Using the unnamed code with r2SCAN, the change in volume per atom, maximum gap near the Fermi level and distance to the site's neighbours were calculated for 7 point defects in crystals that contain zinc, and the table below gives the values.

| crystal | crystal structure | defect | change in volume (%) | max. gap near the Fermi level (eV) | mean distance to neighbours (Å) |
|---|---|---|---|---|---|
| ZnCdTeSe | Cm | Cu-doped, cell of 24 atoms | -1.412 | 0.5 | 2.5340 |
| ZnTe | zinc blende | 12.5% Ga | 2.552 | 0.8 | 2.7558 |
| K4ZnP2 | R-3m | Eu-doped, cell of 28 atoms | -1.636 | 1.1 | 3.5984 |
| ZnCdTe2 | P3m1 | Cu-doped, cell of 36 atoms | -0.844 | 1.1 | 2.6183 |
| Zn3HgS4 | P-4m2 | Cu-doped, +1.2% biaxial strain in the (001) plane, cell of 32 atoms | -1.963 | 1.5 | 2.3021 |
| ZnF2 | rutile | Hg-doped, cell of 48 atoms | 2.525 | 3.7 | 2.2612 |
| Mg3ZnO4 | Cmmm | Li-doped, cell of 48 atoms | -0.451 | 4.3 | 2.1612 |

On the whole, a larger distance to the site's neighbours goes with a smaller maximum gap near the Fermi level in this table. Eu-doped K4ZnP2 and Cu-doped ZnCdTeSe run against this tendency: the distance to the site's neighbours of Eu-doped K4ZnP2 is larger (3.5984 Å against 2.5340 Å), yet its maximum gap near the Fermi level is larger (1.1 eV against 0.5 eV). Averaged over the 3 crystals that contain tellurium, the maximum gap near the Fermi level is 0.8 eV. For the remaining crystals the mean is 2.6 eV. Cu-doped Zn3HgS4 and Hg-doped ZnF2 have nearly the same distance to the site's neighbours, 2.3021 Å and 2.2612 Å, but clearly different maximum gap near the Fermi level, 1.5 eV and 3.7 eV.